## Computed minimum direct gap and density, crystals that contain aluminium

Entries: 14 crystals that contain aluminium. Columns: minimum direct gap and density, as calculated with rev-vdW-DF2 in CP2K 2026.2.

```
crystal             minimum direct gap (eV)  density (g/cm³)
Al3InP3N (Pmm2)                        0.89              3.3
BaAlSiH (P3m1)                         1.18              3.8
InAlSb2 (P-4m2)                        0.25              4.8
Al3InAsP3 (Pmm2)                       1.59              3.3
GaAlP2 (P-4m2)                         1.76              3.2
GaAlN2 (R3m)                           2.48              4.6
GaAlN2 (R-3m)                          2.45              5.7
Al7Sb3As4 (R3m)                        0.52              3.8
Zn2AlAgTe4 (I-42m)                     0.85              5.3
AlIn4AsP4 (Imm2)                       0.46              4.4
CaAlSiH (P3m1)                         1.25              2.3
Al2SbP (P-4m2)                         0.65              3.4
BaAl2Te4 (I422)                        1.71              4.7
Ga3AlAs4 (P3m1)                        0.28              4.7
```

The density spans 2.3 g/cm³ (CaAlSiH) to 5.7 g/cm³ (GaAlN2 (R-3m)). No clear link between the minimum direct gap and the density is visible here.